Calculation of band gap on the k-point mesh and net spin moment per atom for crystals that contain vanadium

Below, 18 crystals that contain vanadium are listed together with their band gap on the k-point mesh and net spin moment per atom, which were obtained from r2SCAN calculations in VASP. Before the values were calculated, the structures were relaxed with PBE+U. Zero stands for any gap under 0.1 eV.

```
crystal     structure  gap on the k-point mesh (eV)  net moment per atom (μB)
VTl5HgO6        P-31c                           0.0                     0.000
KNbV2O8           R-3                           2.8                     0.000
CaV2Cd2O7      Cmc2_1                           0.3                     0.000
NaVRhO4          Pnma                           0.0                     0.000
YVRu2O7          C2/c                           0.0                     0.000
VPb3O4F3           R3                           3.8                     0.000
V2CoNi2O8        Cmce                           1.4                     0.000
VNiOF5           P3_2                           1.6                     0.082
Na2VGeO5       P4/nmm                           1.1                     0.111
Cs3V2O2F7        C2/c                           1.8                     0.143
K3VSi2O7         Cmcm                           0.0                     0.154
V4B6O15            R3                           0.9                     0.160
V2ZnNiO7           C2                           1.8                     0.182
Ba2VCu2O5        Cmmm                           0.0                     0.276
Na2V3SeO8        R-3m                           0.0                     0.357
V2Mn2O3F9          P1                           0.1                     0.562
VFeO3             R-3                           0.0                     0.600
V2Mn2Co2O9      P-3c1                           0.3                     1.067
```

The values show no evident connection between the band gap on the k-point mesh and the net spin moment per atom.